# Shear modulus, mean nearest-neighbour distance, minimum direct gap and elastic constant C12 for a set of crystals of space group P-3m1

This table holds 15 crystals of space group P-3m1. The shear modulus, mean nearest-neighbour distance, minimum direct gap and elastic constant C12 shown for each were calculated with rVV10 in the unnamed plane-wave code.

```
crystal,shear modulus (GPa),mean nearest-neighbour distance (Å),minimum direct gap (eV),C12 (GPa)
Ge2Sb2Te5,25.06,3.05,0.37,18
NiPtO4,44.52,2.00,0.52,89
ZrSn3Se8,17.90,2.77,0.68,27
ZrPt3S8,24.14,2.45,0.74,45
WMoTe4,27.73,2.77,0.82,29
Sc2Ge2Se5,22.67,2.76,0.84,27
MoTeSe,27.87,2.64,1.13,34
WMoSe4,32.38,2.57,1.16,40
WTeSe,30.78,2.65,1.20,30
WMoS4,37.37,2.44,1.38,54
HgGe2Br6,8.52,2.87,1.73,18
SnPb2I6,8.02,3.27,1.78,11
CdGe2I6,9.26,3.05,1.91,15
MgGe2Br6,9.91,2.81,2.24,16
MgH2O2,39.87,1.20,4.17,47
```

I see a tendency for elastic constant C12 and shear modulus to go up together, with some exceptions. Not every pair fits. The shear modulus of ZrPt3S8 is lower than that of WTeSe (24.14 GPa against 30.78 GPa), although the elastic constant C12 of ZrPt3S8 is higher (45 GPa against 30 GPa). Of all entries, NiPtO4 has the highest shear modulus, at 44.52 GPa, and SnPb2I6 the lowest, at 8.02 GPa.